Calculations with WC, performed in Quantum ESPRESSO 7.5, provide the lattice parameter a and density of the 10 crystals with the rock-salt structure gathered in the following table.

```
crystal  a (Å)  density (g/cm³)
ScN      4.472             4.38
KF       5.314             2.57
MgSe     5.459             4.22
LaSe     6.029             6.60
InTe     6.168             6.86
PbSb     6.264             8.89
KCl      6.266             2.01
KBr      6.577             2.78
SrTe     6.595             4.98
KI       7.039             3.16
```

At one end of the range stands PbSb, with a density of 8.89 g/cm³, and at the other KCl, with 2.01 g/cm³. Within this table, the lattice parameter a and the density show no clear relation to each other.

The crystals PbSb and KCl have nearly the same lattice parameter a, 6.264 Å and 6.266 Å, yet their densities differ clearly, at 8.89 g/cm³ and 2.01 g/cm³. In the sequence KF 2.57 g/cm³, KCl 2.01 g/cm³, KBr 2.78 g/cm³, KI 3.16 g/cm³, where only one element changes down a group, the density rises at some steps and falls at others. The mean density is 2.63 g/cm³ among the 4 crystals that contain potassium and 5.99 g/cm³ among the remaining ones.